Minimum direct gap, electron affinity and ionisation energy, films that contain germanium

Minimum direct gap, electron affinity and ionisation energy were calculated for 9 films that contain germanium with r2SCAN in the unnamed plane-wave code and are collected below. Relaxation was done separately, with PBEsol.

| crystal | crystal structure | film | minimum direct gap (eV) | electron affinity (eV) | ionisation energy (eV) |
|---|---|---|---|---|---|
| SiGe2C(11-20) | P3m1 | 8.7 Å | 0.24 | 4.5 | 4.6 |
| Ge4Sn2Te3Se3(010) | Cm | 12.5 Å | 0.72 | 4.0 | 4.7 |
| SiGe2Pb(11-20) | P3m1 | 8.3 Å | 0.73 | 4.4 | 4.8 |
| Si2GeC(100) | Pmn2_1 | 8.5 Å | 0.88 | 4.5 | 5.0 |
| SiGe(100) | C2/c | 9.6 Å, H-capped | 1.33 | 3.5 | 4.8 |
| SiGeSn(11-20) | P3m1 | 8.3 Å, H-capped | 1.40 | 3.4 | 4.7 |
| Ge3Sn(11-20) | P3m1 | 8.3 Å, H-capped | 1.53 | 3.4 | 4.8 |
| GeSn(11-20) | P3m1 | 4.3 Å, H-capped | 2.08 | 3.3 | 5.1 |
| SiGe2Sn(11-20) | P3m1 | 4.1 Å, H-capped | 3.16 | 2.7 | 5.6 |

SiGe2Sn(11-20) has the largest minimum direct gap in the table, 3.16 eV. SiGe2C(11-20) has the smallest, 0.24 eV. Where the minimum direct gap is larger, the electron affinity is mostly smaller.

Exception: Si2GeC(100) has the larger minimum direct gap (0.88 eV vs 0.72 eV for Ge4Sn2Te3Se3(010)), but its electron affinity is larger (4.5 eV vs 4.0 eV). Crystals that contain tin: 5, mean minimum direct gap 1.78 eV. All others: mean 0.80 eV.